I ran PET-OMat-S+D3(BJ) calculations in UPET on 11 crystals that contain gallium, and the table below collects their longitudinal speed of sound, elastic constant C13 and elastic constant C33.

```
crystal	structure	longitudinal speed of sound (km/s)	C13 (GPa)	C33 (GPa)
AlGa7As6P2	R3	4.969	35.12	128.74
AlGa2InS6	R3	5.510	52.28	138.21
Ga2CdPbAs4	I-42m	3.814	43.37	80.79
AlGaCu2Te4	I-4	3.931	46.88	74.87
GaAlN2	P3m1	8.564	87.10	381.31
YScGa2N4	I-4	6.307	127.60	147.62
Sc2GaIn2N5	R3m	6.930	96.91	344.37
Al2GaP2N	P3m1	7.165	57.40	229.33
Ga5Sb4As	I-4	4.150	39.45	81.44
GaAlP2	R3m	6.794	42.26	169.59
Ga2AsP	P3m1	5.244	29.10	160.31
```

I find the highest longitudinal speed of sound for GaAlN2 (8.564 km/s) and the lowest for Ga2CdPbAs4 (3.814 km/s). I see a tendency for a higher longitudinal speed of sound to go with a higher elastic constant C33. It is not without exceptions.

I note an exception in AlGa2InS6 and Ga2AsP. The longitudinal speed of sound is 5.510 km/s for AlGa2InS6 and 5.244 km/s for Ga2AsP, and the elastic constant C33 is 138.21 GPa and 160.31 GPa, so the elastic constant C33 of AlGa2InS6 is lower. Mean longitudinal speed of sound: 7.242 km/s for the 4 crystals that contain nitrogen, 4.916 km/s for all others.